### On the substitution energy and maximum gap near the Fermi level of point defects in crystals that contain oxygen

The following table lists 16 point defects in crystals that contain oxygen together with their substitution energy and maximum gap near the Fermi level, values that were obtained from LDA calculations carried out in Quantum ESPRESSO 7.5.

```
crystal    crystal structure                                                             defect  substitution energy (eV)  max. gap near the Fermi level (eV)
BaTiO3      cubic perovskite                                         Ni-doped, cell of 40 atoms                      8.64                                0.53
Na4Br2O               I4/mmm                                          P-doped, cell of 35 atoms                      6.09                                1.28
GaIn3O6                   R3                                         Hg-doped, cell of 40 atoms                      5.68                                0.63
Ta2O5                   Cmmm                                          N-doped, cell of 28 atoms                      4.85                                1.28
HfSn3O8                 C2/m                                          S-doped, cell of 24 atoms                      4.14                                1.99
GeSn3O8                 Immm                                         Bi-doped, cell of 24 atoms                      3.07                                0.26
HfGeO4                  Cmmm                                         Ga-doped, cell of 24 atoms                      1.22                                2.08
FeH2SO5                 C2/c                                          F-doped, cell of 36 atoms                      1.22                                0.43
ZnAl2O4               spinel                                         Li-doped, cell of 28 atoms                      1.18                                4.66
TiSiO4                  Cmmm                                         Ta-doped, cell of 24 atoms                      0.81                                1.12
Zn2GeSnO6                 R3                                         Ga-doped, cell of 40 atoms                      0.42                                1.75
WMoO6                   P4mm                                         Nb-doped, cell of 32 atoms                      0.10                                0.44
NbAlO4                  Cmmm                                          F-doped, cell of 24 atoms                     -0.20                                1.23
KLaTi2O6              P4/mmm                                         Ba-doped, cell of 40 atoms                     -1.84                                2.02
MgZn2CdO4               Pmm2  Ga-doped, −3% biaxial strain in the (100) plane, cell of 32 atoms                     -1.91                                0.90
GaInO3                   R3c                                         Hf-doped, cell of 40 atoms                     -4.19                                2.01
```

For the crystals considered here, knowing the maximum gap near the Fermi level says little about the substitution energy, as no consistent relation between them can be seen. The mean maximum gap near the Fermi level is 2.44 eV among the 3 crystals that contain zinc and 1.18 eV among those that do not.

All defects are treated as neutral, with their energies given for the exchange of atoms with the pure elements.